## Crystals of space group R-3c that contain oxygen, formation energy and volume per atom from calculation

Listed are 11 crystals of space group R-3c that contain oxygen with their formation energy and volume per atom, as calculated with PBE in Quantum ESPRESSO 7.5.

| crystal | formation energy (eV/atom) | volume per atom (Å³) |
|---|---|---|
| AlBiO3 | −2.022 | 11.1 |
| Cs6Cl4O | −1.745 | 40.8 |
| Na3AgO2 | −0.946 | 16.6 |
| CuOsO3 | −0.700 | 10.6 |
| CuIrO3 | −0.553 | 10.7 |
| ScAlO3 | −3.148 | 9.7 |
| Sr4HfO6 | −2.963 | 16.1 |
| Ti2O3 | −2.895 | 10.5 |
| Ca4HfO6 | −3.035 | 14.0 |
| Cs6Br4O | −1.660 | 45.3 |
| KBiO3 | −1.068 | 15.4 |

No consistent connection between volume per atom and formation energy appears in the table. Of the crystals listed, CuIrO3 has the highest formation energy (−0.553 eV/atom) and ScAlO3 the lowest formation energy (−3.148 eV/atom).